# Films with (010) faces: surface energy and mean nearest-neighbour distance

PET-MAD-S 1.6 calculations in UPET 0.3.1 give the surface energy and mean nearest-neighbour distance of the 9 films with (010) faces listed here.

```json
[
  {"crystal": "In8CuAu(010)", "crystal structure": "C222", "film": "11.9 Å", "surface energy (J/m²)": 0.515, "mean nearest-neighbour distance (Å)": 2.7516},
  {"crystal": "BaGa2As2(010)", "crystal structure": "P2_1/c", "film": "14.8 Å", "surface energy (J/m²)": 0.773, "mean nearest-neighbour distance (Å)": 2.5942},
  {"crystal": "TiPdSi2(010)", "crystal structure": "Pmn2_1", "film": "11.4 Å", "surface energy (J/m²)": 0.994, "mean nearest-neighbour distance (Å)": 2.5205},
  {"crystal": "Zn2Al3(010)", "crystal structure": "Immm", "film": "7.1 Å", "surface energy (J/m²)": 1.026, "mean nearest-neighbour distance (Å)": 2.7376},
  {"crystal": "Ti2SiGe(010)", "crystal structure": "C2/m", "film": "3.7 Å", "surface energy (J/m²)": 1.721, "mean nearest-neighbour distance (Å)": 2.6204},
  {"crystal": "MoGe2(010)", "crystal structure": "Pnma", "film": "5.2 Å", "surface energy (J/m²)": 1.834, "mean nearest-neighbour distance (Å)": 2.5278},
  {"crystal": "W3MoSi8(010)", "crystal structure": "Cmmm", "film": "11.8 Å", "surface energy (J/m²)": 2.154, "mean nearest-neighbour distance (Å)": 2.5546},
  {"crystal": "HfTa3(010)", "crystal structure": "Cmmm", "film": "4.7 Å", "surface energy (J/m²)": 2.267, "mean nearest-neighbour distance (Å)": 2.7545},
  {"crystal": "TaNbSi2(010)", "crystal structure": "Amm2", "film": "8.2 Å", "surface energy (J/m²)": 2.326, "mean nearest-neighbour distance (Å)": 2.5754}
]
```

Across this table, mean nearest-neighbour distance and surface energy are not clearly related.